**Formation energies for crystals of three elements**

Calculated formation energies of 12 crystals of three elements are given below. Method: RPA@r2SCAN. Program: VASP 6.6.1. Structures: relaxed with r2SCAN prior to these calculations. The mean atomic mass is not a calculated result. It follows from the formula.

```
crystal      structure  mean atomic mass (u)  formation energy (eV/atom)
BaTiO3            P4mm                  46.6                      -3.365
SrCaO2          P4/mmm                  39.9                      -3.086
ZrSnO4          I4_1/a                  45.7                      -2.741
CaCdO2          P4/mmm                  46.1                      -2.268
ZrTiN2              C2                  41.8                      -1.761
Ta3WN4           P-6m2                  97.8                      -0.974
Ni3CuO4           Fmmm                  38.0                      -0.917
ZrInAu    half-Heusler                 134.3                      -0.511
Pb2SeS           P-4m2                 131.4                      -0.354
InAu2Sn          P-6m2                 156.9                      -0.177
In2BiP           P-4m2                 117.4                      -0.068
Ta3Co2Cu        P4/mmm                 120.7                       0.015
```

Crystals with a higher mean atomic mass mostly have a higher formation energy as well. The tendency does not hold for BaTiO3 and Ni3CuO4. Although the mean atomic mass of BaTiO3 (46.6 u) is higher than that of Ni3CuO4 (38.0 u), its formation energy (-3.365 eV/atom) is lower than that of Ni3CuO4 (-0.917 eV/atom). The 5 crystals that contain oxygen have a mean formation energy of -2.475 eV/atom, the others one of -0.547 eV/atom. Ta3Co2Cu has the highest formation energy in the table (0.015 eV/atom), BaTiO3 the lowest (-3.365 eV/atom).